# Crystals that contain indium and their extinction coefficient at 193 nm and band gap

For 6 crystals that contain indium, we calculated the extinction coefficient at 193 nm and band gap with TM, running VASP. Here is what came out. For the geometry, we relied on structures relaxed earlier with r2SCAN.

```
crystal           extinction coefficient at 193 nm  band gap (eV)
In3Os (P4_2/mnm)                             2.499            0.4
In12FeOs3 (Amm2)                             2.449            0.3
In6FeOs (Pmn2_1)                             2.377            0.3
In3Fe (P4_2/mnm)                             2.256            0.2
VInO3 (R3c)                                  1.391            0.0
In2O3 (R-3c)                                 0.963            1.3
```

We see no clear relation between the band gap and the extinction coefficient at 193 nm in this table. Of the crystals in the table, In3Os has the highest extinction coefficient at 193 nm, at 2.499, and In2O3 the lowest, at 0.963. The mean extinction coefficient at 193 nm is 2.442 among the 3 crystals that contain osmium and 1.537 among those that don't.